Below are volume per atom, formation energy and Fermi velocity for 18 crystals of two elements. All values come from PBE calculations run in Quantum ESPRESSO 7.5.

| crystal | structure | volume per atom (Å³) | formation energy (eV/atom) | mean Fermi velocity (×10⁵ m/s) |
|---|---|---|---|---|
| AgAu | WC type | 17.9 | -0.04 | 12.7 |
| InTl | R-3m | 29.2 | 0.02 | 11.3 |
| InAg | P3m1 | 21.9 | 0.05 | 10.2 |
| AlCu3 | P-6m2 | 12.7 | -0.06 | 8.5 |
| Li2Au | R3m | 17.3 | -0.27 | 8.4 |
| SiC | Pmma | 10.7 | 0.50 | 7.7 |
| NiGe | zinc blende | 18.9 | 0.27 | 7.6 |
| AlAs | rock salt | 18.7 | -0.21 | 7.4 |
| MoSi | Cmmm | 14.4 | -0.04 | 6.2 |
| LaIn3 | Cu3Au type | 27.6 | -0.49 | 5.9 |
| ZrIr3 | Cu3Au type | 15.7 | -0.73 | 5.0 |
| CuRu3 | P-6m2 | 13.5 | 0.11 | 5.0 |
| CuO | rock salt | 9.5 | -0.39 | 4.5 |
| TiW | Cmmm | 16.2 | -0.01 | 4.0 |
| AgMo | P4/nmm | 17.1 | 0.42 | 3.9 |
| FeCo | P2_1/m | 11.5 | -0.02 | 3.3 |
| NiRu | P4/nmm | 12.4 | 0.11 | 3.3 |
| VP | NiAs type | 13.4 | -0.85 | 2.3 |

At 0.50 eV/atom, the formation energy of SiC is the highest in the table. At -0.85 eV/atom, that of VP is the lowest. Knowing the formation energy of a crystal in this table says little about its Fermi velocity.